**Films that contain phosphorus: electron affinity and minimum direct gap**

This table covers 14 films that contain phosphorus. Listed are electron affinity and minimum direct gap, calculated at the LDA level with SIESTA.

| crystal | crystal structure | film | electron affinity (eV) | minimum direct gap (eV) |
|---|---|---|---|---|
| Y3P3S2O10(100) | – | 10 Å, S at the surface | 2.74 | 2.6 |
| AlP(10-10) | wurtzite | 16.7 Å | 3.95 | 1.8 |
| Al2Ga2InP5(100) | Imm2 | 3.9 Å | 3.80 | 1.8 |
| B3PN2(100) | Imm2 | 8.3 Å | 4.62 | 1.8 |
| Y3P3Se2O10(100) | – | 10 Å, Se at the surface | 2.86 | 1.7 |
| Ca4SbPO(100) | I4mm | 4.5 Å | 0.64 | 1.7 |
| AlGaPN(11-20) | P3m1 | 6.9 Å | 3.65 | 1.6 |
| In2SbP(11-20) | P3m1 | 4.3 Å | 3.73 | 1.6 |
| Al2Ga2In2As3P3(100) | – | 8 Å, P at the surface | 4.19 | 1.2 |
| NaSnP(11-20) | P6_3mc | 5.8 Å | 3.22 | 1.1 |
| InP(10-10) | wurtzite | 14.6 Å | 4.26 | 1.0 |
| Na3P(0001) | P6_3/mmc | 13.2 Å | 1.80 | 0.6 |
| Ga3As2P(11-20) | P3m1 | 5.9 Å | 5.01 | 0.6 |
| LiZrSiP(100) | P4/nmm | 3.5 Å | 3.28 | 0.4 |

The data show no consistent pattern between minimum direct gap and electron affinity.